### Worked example on sheets that contain sulfur: energy above the bulk and mean nearest-neighbour distance

In the table, 9 sheets that contain sulfur appear with their energy above the bulk and mean nearest-neighbour distance. Each value was calculated with PBE+D3(BJ) in GPAW 26.7.0.

| crystal | form | energy above the bulk (J/m²) | mean nearest-neighbour distance (Å) |
|---|---|---|---|
| HfSn2Se5S | 2 layers | 0.365 | 2.6590 |
| VBiSe2S2 | single layer | 0.477 | 2.4583 |
| Zr2TiSe3S3 | single layer | 0.457 | 2.5121 |
| Zr2Sn2Se3S5 | 2 layers | 0.401 | 2.5604 |
| HfSnTe3S | single layer | 0.371 | 2.7522 |
| In4Se3S | single layer | 0.297 | 2.6103 |
| Cu2TeS | 2 layers | 0.897 | 2.3796 |
| Pt2SnSe5S | 2 layers | 0.532 | 2.5042 |
| BiSb3Te3S3 | single layer | 0.450 | 2.8396 |

When the crystals were compared by energy above the bulk and by mean nearest-neighbour distance, a higher energy above the bulk was mostly matched by a smaller mean nearest-neighbour distance. One exception was BiSb3Te3S3. Its energy above the bulk of 0.450 J/m² was higher than the 0.297 J/m² of In4Se3S, but its mean nearest-neighbour distance of 2.8396 Å was larger than the 2.6103 Å of In4Se3S. The 6 crystals that contain selenium had a mean energy above the bulk of 0.421 J/m², against 0.573 J/m² for the rest. At one end of the range stood Cu2TeS, with an energy above the bulk of 0.897 J/m², the highest energy above the bulk in the table. At the other end stood In4Se3S, with 0.297 J/m².